The entries in the table are the density and band gap of 10 crystals of space group I4/mmm that contain selenium, computed with PBEsol in GPAW 26.7.0. The mean atomic mass in the table is not a result of the calculations but follows directly from the chemical formula.

```
crystal      mean atomic mass (u)  density (g/cm³)  band gap (eV)
Ti4ZnAs4Se                   63.6              5.4          0.000
SrLi2Ta2Se7                  84.7              6.3          0.000
FeCo8Se6S2                   62.7              7.0          0.000
Al2SeO2                      33.0              4.4          0.000
Cd3SeS2                      80.1              6.5          0.000
Pb3Te2Se                    159.3              8.4          0.261
BaAg2Se2                    102.2              7.1          0.592
BaSe2                        98.4              5.1          0.931
BaLi2Se2                     61.8              4.5          1.523
Y2SeO2                       57.8              5.6          2.129
```

The density does not follow the band gap in any recognisable way here. Band gaps calculated with PBEsol are usually smaller than measured ones. We should keep in mind that such calculations do not show whether every one of these crystals can be made. Some are known only on paper.